### Band gap and Debye temperature of crystals that contain germanium

Below are band gap and Debye temperature of 13 crystals that contain germanium. The values come from PBEsol calculations run in GPAW 26.7.0. The mass column is derived from the formula alone.

```
crystal                    mean atomic mass (u)  band gap (eV)  elastic Debye temperature (K)
Ge5C3 (P-43m)                                50          0.000                         552.21
NbMoGe4 (P4/mmm)                             80          0.000                         518.67
Fe3GeC (Pm-3m)                               50          0.000                         657.16
Ge4SeS3 (Pm-3m)                              58          0.000                         400.12
Ge4Te3Se (Pm-3m)                             94          0.000                         303.73
Ge7C (P-43m)                                 65          0.000                         369.53
CsGeI2Cl (P4/mmm)                            99          0.227                         175.25
Si7Ge (P-43m)                                34          0.280                         563.61
Be2SiGeAs3P (P1)                             47          0.527                         462.99
Be2SiGeAs2P2 (P1)                            41          0.561                         502.31
AlGeP (P3m1)                                 44          0.616                         441.94
Al2GeSe (I-42d)                              51          1.128                         336.11
TiGeO3 (cubic perovskite)                    34          2.009                         626.85
```

Mean atomic mass and Debye temperature tend to move in opposite directions: where mean atomic mass is higher, Debye temperature is usually lower. An exception: Fe3GeC has a higher mean atomic mass than Be2SiGeAs2P2 (50 u, 41 u), while its Debye temperature of 657.16 K is higher than the 502.31 K of Be2SiGeAs2P2. Compare Fe3GeC and Al2GeSe: mean atomic mass nearly equal at 50 u and 51 u, Debye temperature well apart at 657.16 K and 336.11 K. The 3 crystals that contain selenium have a mean Debye temperature of 346.65 K. The others average 487.05 K. Fe3GeC has the highest Debye temperature, 657.16 K. CsGeI2Cl has the lowest, 175.25 K.